Electron affinity, minimum direct gap and ionisation energy for a set of sheets that contain antimony

For this exercise we took 10 sheets that contain antimony and calculated their electron affinity, minimum direct gap and ionisation energy with PBEsol+D3(BJ), using GPAW 26.7.0. The results are in the table. The structures used here came from an earlier relaxation with PBE+D3(BJ).

| crystal | form | electron affinity (eV) | minimum direct gap (eV) | ionisation energy (eV) |
|---|---|---|---|---|
| Sb2Te2O | 2 layers | 3.990 | 0.418 | 4.396 |
| Sb2Te3 | 2 layers | 4.117 | 0.441 | 4.531 |
| BiSb3Te6 | 3 layers | 4.447 | 0.279 | 4.721 |
| Bi3SbTe6 | 2 layers | 4.479 | 0.494 | 4.935 |
| Sb2Se3 | 2 layers | 5.008 | 0.302 | 5.231 |
| BiSbSe3 | single layer | 4.788 | 1.062 | 5.489 |
| SbAsI6 | 2 layers | 3.808 | 2.006 | 5.740 |
| Sb2S3 | single layer | 4.714 | 1.300 | 6.003 |
| SbPO4 | 2 layers | 2.261 | 4.042 | 6.210 |
| SbBr3 | single layer | 4.290 | 2.597 | 6.709 |

Looking down the ionisation energy column, we found the largest value for SbBr3 (6.709 eV) and the smallest for Sb2Te2O (4.396 eV). The ionisation energy and the minimum direct gap tended to move together. Crystals whose ionisation energy was higher mostly had a minimum direct gap that was larger. Not all crystals followed this. Compared with Sb2Te2O, BiSb3Te6 had a higher ionisation energy, 4.721 eV against 4.396 eV, and still a smaller minimum direct gap, 0.279 eV against 0.418 eV. Likewise, Sb2Se3 had a higher ionisation energy than Sb2Te3 (5.231 eV versus 4.531 eV). Its minimum direct gap, however, was smaller: we obtained 0.302 eV for Sb2Se3 and 0.441 eV for Sb2Te3. It was also useful to average by group. For the 4 crystals that contain tellurium, the mean ionisation energy came to 4.646 eV, compared with 5.897 eV for the remaining crystals.